Calculated transverse speed of sound and longitudinal speed of sound of crystals that contain silicon

For 9 crystals that contain silicon, the transverse speed of sound and longitudinal speed of sound were calculated in MACE 0.3.16 with MACE-MPA-0, and the table collects the results.

| crystal | transverse speed of sound (km/s) | longitudinal speed of sound (km/s) |
|---|---|---|
| Si3SnO8 (Immm) | 5.50 | 9.494 |
| NbSi3C4 (P-4m2) | 4.20 | 8.197 |
| SiGeSn2O8 (C2/m) | 4.36 | 7.705 |
| Si3Ge5Sn2C10 (C2) | 4.37 | 7.630 |
| Ti3Co2NiSi3 (Amm2) | 3.79 | 7.167 |
| Ti2SiGe (P2_1/c) | 3.78 | 6.813 |
| TiTa2SiC2 (I4mm) | 2.91 | 5.631 |
| Ir8Si7Ge (Cm) | 2.65 | 4.937 |
| NiPdIr2SiGe3 (Pm) | 2.38 | 4.632 |

Where the transverse speed of sound was higher, the longitudinal speed of sound was usually higher too. This did not hold for Si3Ge5Sn2C10 and NbSi3C4. Si3Ge5Sn2C10 had a higher transverse speed of sound (4.37 km/s, against 4.20 km/s for NbSi3C4), and yet its longitudinal speed of sound was lower: 7.630 km/s against 8.197 km/s. The lowest transverse speed of sound in the table belonged to NiPdIr2SiGe3 (2.38 km/s), the highest to Si3SnO8 (5.50 km/s).